For each of 6 crystals of space group Fm-3m, the table gives volume per atom, minimum direct gap and effective hole mass. These are rSCAN results obtained with GPAW.

```
crystal,volume per atom (Å³),minimum direct gap (eV),hole mass (mₑ)
Cs2TeBr6,37.43,2.47,1.694
Rb2TeBr6,35.39,2.40,1.545
Na2TeBr6,33.34,2.34,1.409
Li3Sb,17.66,2.86,0.294
Li3As,14.40,2.91,0.363
Li3P,13.14,3.84,0.427
```

Li3P has the largest minimum direct gap in the table (3.84 eV), Na2TeBr6 the smallest (2.34 eV). Volume per atom and minimum direct gap tend to move in opposite directions: where volume per atom is larger, minimum direct gap is mostly smaller. Compare Cs2TeBr6 and Na2TeBr6: volume per atom 37.43 Å³ against 33.34 Å³, minimum direct gap 2.47 eV against 2.34 eV. Here the larger volume per atom comes with a minimum direct gap that is larger. Minimum direct gap decreases at every step down the group in the series Li3P 3.84 eV, Li3As 2.91 eV, Li3Sb 2.86 eV.